Computed surface energy, minimum direct gap and ionisation energy for a set of films that contain platinum

GPAW calculations at the PBE level supplied the surface energy, minimum direct gap and ionisation energy of the 11 films that contain platinum collected here.

| crystal | crystal structure | film | surface energy (J/m²) | minimum direct gap (eV) | ionisation energy (eV) |
|---|---|---|---|---|---|
| Cs2PtC2(11-20) | P-3m1 | 8.6 Å | 0.3 | 0.9 | 2.109 |
| Rb2PtC2(11-20) | P-3m1 | 8.2 Å | 0.3 | 0.6 | 2.345 |
| Na2PtC2(11-20) | P-3m1 | 4.5 Å | 0.4 | 0.9 | 2.979 |
| HfPtSi(110) | half-Heusler | 8.6 Å | 2.0 | 0.3 | 4.109 |
| PtTeSe(11-20) | P-3m1 | 3.9 Å | 0.4 | 0.6 | 4.714 |
| PtTeS(11-20) | P3m1 | 3.8 Å | 0.4 | 0.8 | 4.723 |
| PtS(101) | P4_2/mmc | 9.2 Å | 0.8 | 0.6 | 5.455 |
| HfPtSe2S2(110) | Imm2 | 5.3 Å | 0.5 | 0.3 | 5.545 |
| K2PtF6(10-10) | P-3m1 | 5.1 Å | 0.2 | 2.4 | 5.559 |
| Cs2PtI3Cl3(11-20) | R3m | 16.1 Å | 0.1 | 1.2 | 5.995 |
| CsKPtBr3Cl3(11-20) | R3m | 15.0 Å | 0.1 | 1.6 | 6.641 |

Crystals with a larger minimum direct gap tend to have a lower surface energy. The rule does not hold for every pair. Na2PtC2(11-20) has a larger minimum direct gap than Rb2PtC2(11-20) (0.9 eV against 0.6 eV), yet a higher surface energy (0.4 J/m² against 0.3 J/m²).